Overview of formation energy, Fermi velocity and density of states near the Fermi level for crystals of space group R-3m

Below are 11 crystals of space group R-3m with their formation energy, Fermi velocity and density of states near the Fermi level, as calculated in CP2K with PBE. Keep in mind that the mean atomic mass is worked out from the formula alone.

| crystal | formation energy (eV/atom) | mean Fermi velocity (×10⁵ m/s) | DOS within 0.2 eV of the Fermi level (states/eV per atom) | mean atomic mass (u) |
|---|---|---|---|---|
| Al2PN | -0.464 | 8.301 | 0.20 | 25 |
| HfTiGe2 | -0.552 | 3.984 | 0.27 | 93 |
| AgAu | -0.053 | 13.095 | 0.29 | 152 |
| InCd3 | 0.021 | 10.266 | 0.38 | 113 |
| TaMo3 | -0.098 | 7.426 | 0.46 | 117 |
| PtTe | -0.260 | 7.541 | 0.48 | 161 |
| In2SbP | -0.008 | 7.801 | 0.49 | 96 |
| RuRe | 0.053 | 5.543 | 1.00 | 144 |
| MnMo | 0.361 | 4.206 | 1.18 | 75 |
| CuIr | 0.114 | 3.677 | 1.20 | 128 |
| ZrHf | 0.064 | 4.474 | 1.51 | 135 |

Of all crystals in the table, ZrHf has the highest density of states near the Fermi level (1.51 states/eV per atom) and Al2PN the lowest density of states near the Fermi level (0.20 states/eV per atom). There is a rough trend that the density of states near the Fermi level is higher where the formation energy is higher. AgAu and PtTe do not follow this. The formation energy of AgAu is higher (-0.053 eV/atom versus -0.260 eV/atom), but its density of states near the Fermi level of 0.29 states/eV per atom is lower than the 0.48 states/eV per atom of PtTe. The same happens with MnMo and ZrHf. Of the two, MnMo has the higher formation energy (0.361 eV/atom vs. 0.064 eV/atom), while its density of states near the Fermi level (1.18 states/eV per atom) is lower than that of ZrHf (1.51 states/eV per atom).